Crystals that contain germanium compared by density of states near the Fermi level, longitudinal speed of sound, elastic constant C12 and transverse speed of sound

For 14 crystals that contain germanium we tabulate the density of states near the Fermi level, longitudinal speed of sound, elastic constant C12 and transverse speed of sound. These are computed results, obtained with PBEsol using VASP 6.6.1.

| crystal | structure | DOS within 0.2 eV of the Fermi level (states/eV per atom) | longitudinal speed of sound (km/s) | C12 (GPa) | transverse speed of sound (km/s) |
|---|---|---|---|---|---|
| Mo2Si3Ge | P4mm | 0.101 | 7.93 | 122 | 5.002 |
| MnCo2Ge | Heusler | 0.311 | 6.35 | 183 | 3.392 |
| Ge5C | I-4m2 | 0.112 | 5.37 | 50 | 3.127 |
| Ca3GeP | Pm-3m | 0.907 | 5.28 | 12 | 3.054 |
| Fe3Ge | Cu3Au type | 0.753 | 5.97 | 187 | 2.908 |
| CaCoNiGe2 | I-4m2 | 0.650 | 5.18 | 47 | 2.865 |
| ScNi2Ge2 | I4/mmm | 0.765 | 5.27 | 85 | 2.488 |
| Ge3Pb | P-4m2 | 0.121 | 3.71 | 25 | 2.085 |
| Hf3Ge | Pm-3n | 1.138 | 3.82 | 64 | 1.952 |
| GeSn | rock salt | 0.525 | 3.68 | 25 | 1.727 |
| Cu2Ge | antifluorite | 0.375 | 4.35 | 108 | 1.645 |
| Ac2ZnGe | Heusler | 0.877 | 3.06 | 41 | 1.596 |
| NiGe | CsCl type | 0.486 | 4.51 | 142 | 1.368 |
| Ni2AgGe | Heusler | 0.578 | 4.40 | 171 | 1.026 |

As a general trend, a crystal with a higher longitudinal speed of sound tends to have a higher transverse speed of sound too. Compare NiGe with Ge3Pb. The longitudinal speed of sound is 4.51 km/s for NiGe and 3.71 km/s for Ge3Pb, so NiGe has the higher longitudinal speed of sound, but its transverse speed of sound is lower: 1.368 km/s against 2.085 km/s.

Ni2AgGe also departs from the pattern when set against GeSn: its longitudinal speed of sound is higher (4.40 km/s against 3.68 km/s), yet its transverse speed of sound is lower (1.026 km/s against 1.727 km/s). For the longitudinal speed of sound, the extremes are Mo2Si3Ge (7.93 km/s) and Ac2ZnGe (3.06 km/s), the former being the highest and the latter the lowest.